The table lists maximum shift of a host atom and outward shift of the neighbours for 18 zinc vacancies, all calculated with PBE in VASP 6.6.1.

| crystal | crystal structure | defect | max. shift of a host atom (Å) | mean outward shift of neighbours (Å) |
|---|---|---|---|---|
| MgZn3O4 | Pmm2 | Zn vacancy (site 2 of 2), cell of 31 atoms | 0.22 | 0.21 |
| Mn2ZnSe4 | spinel | Zn vacancy, cell of 27 atoms | 0.09 | 0.00 |
| ZnBeO2 | P3m1 | Zn vacancy, cell of 35 atoms | 0.13 | 0.01 |
| Zn5CdO6 | Pmm2 | Zn vacancy (site 2 of 3), cell of 23 atoms | 0.26 | 0.20 |
| ZnSiO3 | Imm2 | Zn vacancy, cell of 29 atoms | 0.21 | 0.10 |
| Zn4CdS5 | R3m | Zn vacancy (site 4 of 4), cell of 29 atoms | 0.09 | 0.01 |
| Zn11Cd | Pmm2 | Zn vacancy (site 4 of 7), cell of 23 atoms | 0.11 | -0.05 |
| Zn3Cd2S5 | R3m | Zn vacancy (site 1 of 3), cell of 29 atoms | 0.23 | 0.04 |
| MgZn2Cd3S6 | P3m1 | Zn vacancy (site 2 of 2), cell of 35 atoms | 0.24 | 0.12 |
| ZnSnS3 | R3c | Zn vacancy, cell of 29 atoms | 0.19 | 0.01 |
| MgZnSe2 | P3m1 | Zn vacancy (site 1 of 3), cell of 35 atoms | 0.21 | 0.08 |
| ZnS | P6_3mc | Zn vacancy (site 2 of 2), cell of 31 atoms | 0.07 | -0.03 |
| ZnSiN2 | P3m1 | Zn vacancy, cell of 35 atoms | 0.09 | 0.00 |
| MgZn3HgS5 | R3m | Zn vacancy (site 2 of 3), cell of 29 atoms | 0.13 | 0.07 |
| Zn2Cd3HgSe6 | P3m1 | Zn vacancy (site 1 of 2), cell of 35 atoms | 0.27 | 0.00 |
| MgZn2CdS4 | P3m1 | Zn vacancy (site 1 of 2), cell of 31 atoms | 0.15 | 0.09 |
| ZnNi | P4/mmm | Zn vacancy, +3% biaxial strain in the (001) plane, cell of 31 atoms | 0.04 | -0.03 |
| Zn3CdO4 | P3m1 | Zn vacancy (site 3 of 3), cell of 31 atoms | 0.24 | 0.21 |

In most pairs of crystals, the one with the larger maximum shift of a host atom also had the larger outward shift of the neighbours. The comparison of the Zn vacancy in Zn2Cd3HgSe6 with the Zn vacancy in MgZn2CdS4 ran the other way. With 0.27 Å against 0.15 Å, the Zn vacancy in Zn2Cd3HgSe6 had the larger maximum shift of a host atom, yet its outward shift of the neighbours of 0.00 Å was smaller than the 0.09 Å of the Zn vacancy in MgZn2CdS4. Averaged over the 5 crystals that contain oxygen, the maximum shift of a host atom was 0.21 Å. For the rest it was 0.15 Å. The maximum shift of a host atom ranged from 0.04 Å for the Zn vacancy in ZnNi to 0.27 Å for the Zn vacancy in Zn2Cd3HgSe6.